**Films with (11-20) faces: net spin moment per atom and surface energy**

I ran PBE calculations in FLEUR for 7 films with (11-20) faces. The table gives the resulting net spin moment per atom and surface energy for each of them.

| crystal | crystal structure | film | net moment per atom (μB) | surface energy (J/m²) |
|---|---|---|---|---|
| MnTe(11-20) | NiAs type | 8.4 Å | 2.1 | 0.42 |
| CrTe(11-20) | NiAs type | 8.2 Å | 2.0 | 0.45 |
| GdYSb2(11-20) | R-3m | 4.4 Å | 1.7 | 0.85 |
| GdInN2(11-20) | R-3m | 3.5 Å | 1.8 | 1.22 |
| AlCo(11-20) | R-3m | 8.1 Å | 0.4 | 1.81 |
| Ni(11-20) | hcp | 7.5 Å | 0.7 | 2.21 |
| FeNi(11-20) | R-3m | 8.8 Å | 1.7 | 2.23 |

No crystal in the table has a surface energy above that of FeNi(11-20) (2.23 J/m²) or below that of MnTe(11-20) (0.42 J/m²). A larger net spin moment per atom tends to come with a lower surface energy here, although the pattern is not strict. Not every pair fits. The surface energy of FeNi(11-20) is higher than that of AlCo(11-20) (2.23 J/m² against 1.81 J/m²), although the net spin moment per atom of FeNi(11-20) is larger (1.7 μB against 0.4 μB).